The table lists the distance to the site's neighbours, change in volume per atom and maximum atomic spin moment of 9 point defects in crystals that contain lithium, calculated with PBEsol in VASP 6.6.1.

```
crystal       crystal structure                                                                 defect  mean distance to neighbours (Å)  change in volume (%)  max. spin moment of an atom (μB)
Na3Ca2LiI2N2               Fmmm                                             Sb-doped, cell of 30 atoms                             2.16                  3.47                             0.166
Li4ZrO4                    Cmcm                                                                12.5% N                             2.10                  2.03                             0.525
Li2MgMnPd4                 R-3m                                                                 25% In                             2.87                  7.41                             3.603
Li4NCl                     C2/m  Mn-doped, −1.5% biaxial strain in the (10-10) plane, cell of 24 atoms                             2.15                  0.34                             3.253
Li3PO4                    P-43n                                             Pb-doped, cell of 32 atoms                             2.52                  9.75                             0.348
Li2Cr3TeO8                 R-3m                                             Mn-doped, cell of 28 atoms                             2.03                  0.69                             3.580
SrLiFeO3                   P2/m                                                                8.33% F                             1.97                 -0.23                             2.408
LiMnF3                      R-3                                             Cd-doped, cell of 40 atoms                             2.42                  4.43                             4.533
Li3ClO                    Pm-3m                                              N-doped, cell of 40 atoms                             1.98                  1.38                             0.521
```

Among these crystals, the distance to the site's neighbours is largest for Li2MgMnPd4 with 25% In (2.87 Å) and smallest for SrLiFeO3 with 8.33% F (1.97 Å). As a tendency, the change in volume per atom increases with the distance to the site's neighbours. Mn-doped Li4NCl and N-doped Li3ClO are one exception to this tendency: Mn-doped Li4NCl has the larger distance to the site's neighbours (2.15 Å against 1.98 Å), yet its change in volume per atom is smaller (0.34 % against 1.38 %). Averaged over the 5 crystals that contain oxygen, the distance to the site's neighbours is 2.12 Å. The remaining crystals average 2.40 Å.